For 8 crystals of space group Cc, we calculated the band gap and effective electron mass with r2SCAN, using VASP. The results are collected in the table that follows. The atomic positions and cell shapes come from an earlier relaxation with PBE, a different method from the one used for the values themselves. Only the mean atomic mass does not come from the calculations, since it is determined by the formula.

| crystal | band gap (eV) | electron mass (mₑ) | mean atomic mass (u) |
|---|---|---|---|
| Na3WN3 | 2.046 | 0.79 | 42 |
| GeSeS | 2.317 | 1.01 | 61 |
| SnO2 | 2.580 | 0.49 | 50 |
| SnSiO4 | 3.383 | 0.74 | 35 |
| GeO2 | 3.989 | 0.49 | 35 |
| SiGeN2O | 4.237 | 0.42 | 29 |
| InP3O9 | 5.074 | 0.59 | 27 |
| SiO2 | 6.169 | 0.55 | 20 |

The band gap and the mean atomic mass are broadly linked in an inverse way, in that crystals with a larger band gap mostly show a lower mean atomic mass. One exception is GeSeS. Its band gap of 2.317 eV is larger than the 2.046 eV of Na3WN3, but its mean atomic mass, at 61 u, is higher than that of Na3WN3, at 42 u.